# Crystals that contain titanium: minimum direct gaps

14 crystals that contain titanium were calculated with rSCAN in GPAW 26.7.0. The table gives their minimum direct gaps. Geometry relaxation was done separately, with PBE. Mean atomic mass needs no calculation. The formula fixes it. Whether every crystal here can actually be made is not settled by these calculations, and some are known only on paper.

| crystal | structure | mean atomic mass (u) | minimum direct gap (eV) |
|---|---|---|---|
| TiC | zinc blende | 29.94 | 0.70 |
| Ti2SnPbO6 | P4/mmm | 51.76 | 1.55 |
| TiGeO4 | I4_1md | 30.75 | 1.77 |
| TiSnPb2O6 | P4mm | 67.70 | 2.46 |
| TiCO4 | I4_1/amd | 20.65 | 2.50 |
| ZrTi3O8 | C222 | 30.23 | 2.62 |
| BaTiO3 | P4mm | 46.64 | 2.73 |
| ZrTiO4 | P-4m2 | 33.85 | 2.80 |
| LiTi2BiO6 | Pmm2 | 40.76 | 3.50 |
| TiO2 | P3_221 | 26.62 | 3.85 |
| Hf3TiO8 | P-43m | 59.28 | 3.86 |
| Y2HfTiO7 | Cm | 46.92 | 4.77 |
| RbNaTiF6 | F-43m | 30.03 | 5.27 |
| KNaTiF6 | F-43m | 24.88 | 5.28 |

- The minimum direct gap ranges from 0.70 eV for TiC to 5.28 eV for KNaTiF6.
- In this set, mean atomic mass shows no clear dependence on minimum direct gap.
- With minimum direct gaps of 2.46 eV and 2.50 eV, TiSnPb2O6 and TiCO4 are almost equal in minimum direct gap, while their mean atomic masses of 67.70 u and 20.65 u differ clearly.